## Crystals that contain gold and their density, density of states near the Fermi level, Fermi velocity and volume per atom

Here we compare 17 crystals that contain gold. For each, the table gives the density, density of states near the Fermi level, Fermi velocity and volume per atom. These were calculated with PBEsol, using VASP 6.6.1.

| crystal | structure | density (g/cm³) | DOS within 0.2 eV of the Fermi level (states/eV per atom) | mean Fermi velocity (×10⁵ m/s) | volume per atom (Å³) |
|---|---|---|---|---|---|
| AgAuPt2 | Pmm2 | 18.264 | 0.47 | 6.934 | 15.798 |
| Au2PtSn | Heusler | 16.592 | 0.45 | 7.653 | 17.708 |
| AuRu | WC type | 16.327 | 1.51 | 3.266 | 15.156 |
| Au3Sn | Fm-3m | 15.747 | 0.21 | 10.673 | 18.708 |
| NiAu | P4/nmm | 15.484 | 1.06 | 2.733 | 13.709 |
| InAuPd2 | P4/mmm | 13.411 | 0.18 | 6.356 | 16.240 |
| InAuPd2 | Heusler | 13.339 | 0.38 | 8.985 | 16.328 |
| LiTlCuAu | F-43m | 12.339 | 0.27 | 11.774 | 15.875 |
| LaTaCoAu | Amm2 | 11.844 | 0.87 | 2.997 | 20.180 |
| AuSnBi | P3m1 | 11.187 | 0.47 | 10.669 | 25.959 |
| AuS | rock salt | 10.979 | 0.44 | 10.340 | 17.320 |
| YAu | CsCl type | 10.633 | 0.61 | 6.100 | 22.321 |
| Cd2Au | antifluorite | 10.446 | 0.39 | 11.291 | 22.349 |
| InAuSn | half-Heusler | 9.943 | 0.34 | 10.864 | 23.964 |
| MgAgAuSn | F-43m | 9.802 | 0.31 | 8.860 | 18.967 |
| Sc2AgAu | Heusler | 8.591 | 0.79 | 4.099 | 19.075 |
| Mg3Au | P-6m2 | 5.484 | 0.35 | 8.718 | 20.432 |

The density is highest for AgAuPt2 (18.264 g/cm³). It is lowest for Mg3Au (5.484 g/cm³). Look at the volume per atom and the density side by side. Where the volume per atom is larger, the density is mostly lower. An exception appears with AuSnBi and Sc2AgAu. Of the two, AuSnBi has the larger volume per atom: 25.959 Å³ versus 19.075 Å³. Its density, however, is higher: 11.187 g/cm³ versus 8.591 g/cm³. AuSnBi is denser than Sc2AgAu, even with more volume per atom. The explanation lies in the atoms themselves. They weigh 174.89 u on average in AuSnBi. In Sc2AgAu, they weigh 98.69 u. With density set by mass over volume per atom, this is the full reason. Compare Au3Sn with Sc2AgAu. The volume per atom is almost equal, 18.708 Å³ against 19.075 Å³. The density, however, is 15.747 g/cm³ against 8.591 g/cm³.